### Table of basal-plane product of resistivity and mean free path, c-axis Drude plasma energy and lattice parameter a for crystals of space group P4mm that contain rhodium

The table lists the calculated basal-plane product of resistivity and mean free path, c-axis Drude plasma energy and lattice parameter a of 9 crystals of space group P4mm that contain rhodium, obtained with PBEsol in the unnamed code.

| crystal | basal-plane product of resistivity and mean free path (×10⁻¹⁶ Ω m²) | c-axis Drude plasma energy (eV) | a (Å) |
|---|---|---|---|
| AlRhRuW | 7.6 | 5.762 | 2.8478 |
| TiTaRhRu | 9.0 | 5.546 | 2.9593 |
| TiAlNiRh | 12.3 | 5.340 | 2.9551 |
| TaAlRhRu | 10.8 | 5.256 | 2.9885 |
| Al3CuPtRh | 11.0 | 4.274 | 3.0180 |
| Al3AgPtRh | 10.3 | 4.047 | 3.0542 |
| NbAlRhW | 9.1 | 3.050 | 3.1803 |
| TiCuRhW | 10.6 | 3.037 | 3.1225 |
| TiAlRhIr | 7.5 | 2.136 | 3.0969 |

NbAlRhW has the largest lattice parameter a in the table (3.1803 Å), and AlRhRuW has the smallest lattice parameter a (2.8478 Å). Where the c-axis Drude plasma energy is higher, the lattice parameter a is mostly smaller. One exception is NbAlRhW, whose c-axis Drude plasma energy (3.050 eV) is higher than that of TiAlRhIr (2.136 eV) while its lattice parameter a (3.1803 Å) is larger than that of TiAlRhIr (3.0969 Å). Crystals that contain ruthenium (3 in the table) average 2.9319 Å in lattice parameter a, the others 3.0712 Å.